Formation energy and lattice parameter a of crystals of space group P3m1 that contain carbon

This table lists the formation energy and lattice parameter a of 9 crystals of space group P3m1 that contain carbon. All values were calculated with PBE in SIESTA.

```json
[
  {"crystal": "TiWC2", "formation energy (eV/atom)": 0.049, "a (Å)": 3.54},
  {"crystal": "NbAlC2", "formation energy (eV/atom)": -0.016, "a (Å)": 3.58},
  {"crystal": "VWC2", "formation energy (eV/atom)": 0.226, "a (Å)": 3.24},
  {"crystal": "Ti3Ta5C4", "formation energy (eV/atom)": -0.597, "a (Å)": 3.07},
  {"crystal": "Ge3Sn2Pb4C3", "formation energy (eV/atom)": 0.836, "a (Å)": 3.70},
  {"crystal": "WSi3C4", "formation energy (eV/atom)": 0.031, "a (Å)": 3.12},
  {"crystal": "Zr2Ge3Pb4C3", "formation energy (eV/atom)": 0.591, "a (Å)": 3.61},
  {"crystal": "Ge4SnC3", "formation energy (eV/atom)": 0.721, "a (Å)": 3.55},
  {"crystal": "Si5SnC6", "formation energy (eV/atom)": 0.040, "a (Å)": 3.19}
]
```

Across the table, a higher formation energy tends to go with a larger lattice parameter a. Compare VWC2 with NbAlC2. Although VWC2 has the higher formation energy (0.226 eV/atom, against -0.016 eV/atom), its lattice parameter a of 3.24 Å is smaller than the 3.58 Å of NbAlC2.